### Maximum zone-centre phonon frequency without LO shift, longitudinal speed of sound and band gap of crystals that contain calcium

Let us work through a set of 10 crystals that contain calcium. Their maximum zone-centre phonon frequency without LO shift, longitudinal speed of sound and band gap were calculated with VASP 6.6.1 at the PBEsol level and are listed below.

```
crystal   structure  max. phonon at Γ, no LO shift (cm⁻¹)  longitudinal speed of sound (km/s)  band gap (eV)
CaO       rock salt                                276.29                                 8.1          3.525
CaLaAlO4       I4mm                                730.02                                 7.3          3.003
CaLiP         P-62m                                398.18                                 7.0          1.276
CaZnO2     I4_1/amd                                511.18                                 6.7          2.409
Ca4As2O      I4/mmm                                429.86                                 5.9          1.091
Ca3PCl3       Pm-3m                                275.98                                 5.8          1.657
SrCa2Se3      P-3m1                                250.25                                 4.7          1.896
CaMg2Sb2      P-3m1                                244.17                                 4.5          0.680
CaAgTeF      P4/nmm                                268.50                                 4.0          1.337
CaHg2        P6/mmm                                127.66                                 2.7          0.000
```

There is a clear tendency here: where the longitudinal speed of sound is higher, the maximum zone-centre phonon frequency without LO shift is usually higher too. An exception appears with CaO and CaZnO2. Although CaO has the higher longitudinal speed of sound (8.1 km/s against 6.7 km/s), its maximum zone-centre phonon frequency without LO shift of 276.29 cm⁻¹ is lower than the 511.18 cm⁻¹ of CaZnO2. Among the crystals, 4 contain oxygen. Their maximum zone-centre phonon frequency without LO shift averages 486.84 cm⁻¹, and that of the other crystals averages 260.79 cm⁻¹.